We consider 17 crystals that contain tungsten. Their volume per atom and density, given in the table, are results of RPBE calculations carried out in SIESTA.

| crystal | structure | volume per atom (Å³) | density (g/cm³) |
|---|---|---|---|
| Ti3WO8 | Cmmm | 11.143 | 5.656 |
| WMoO4 | Pnc2 | 11.264 | 8.447 |
| Ni6WMo | P-6m2 | 12.234 | 10.722 |
| TiWN | P3m1 | 12.473 | 10.904 |
| WC | zinc blende | 13.157 | 12.359 |
| ZrWC | Ima2 | 13.664 | 11.629 |
| TiNiCuW | P4mm | 14.062 | 10.449 |
| W2MoO9 | P-3m1 | 14.168 | 5.935 |
| WO3 | P4/nmm | 14.742 | 6.528 |
| WP | WC type | 14.882 | 11.985 |
| W2MoO9 | Cmmm | 15.475 | 5.433 |
| ReW2Mo | Ama2 | 16.148 | 16.706 |
| WSi2 | P4/mmm | 16.359 | 8.121 |
| WMo | R-3m | 16.648 | 13.954 |
| ZrHfWC | P-6m2 | 16.821 | 11.490 |
| ZrW | Cmmm | 18.949 | 12.052 |
| CsScWMoO8 | P3m1 | 22.389 | 3.620 |

The largest volume per atom in the table belongs to CsScWMoO8 (22.389 Å³), the smallest to Ti3WO8 (11.143 Å³). No consistent connection between the volume per atom and the density can be discerned in these data.

We recall that density equals the mean atomic mass over the volume per atom. If the mass is given in u and the volume in Å³, the factor 1.6605 converts the result to g/cm³. Grouping the table, we obtain a mean volume per atom of 12.559 Å³ for the 3 crystals that contain titanium and of 15.493 Å³ for all others.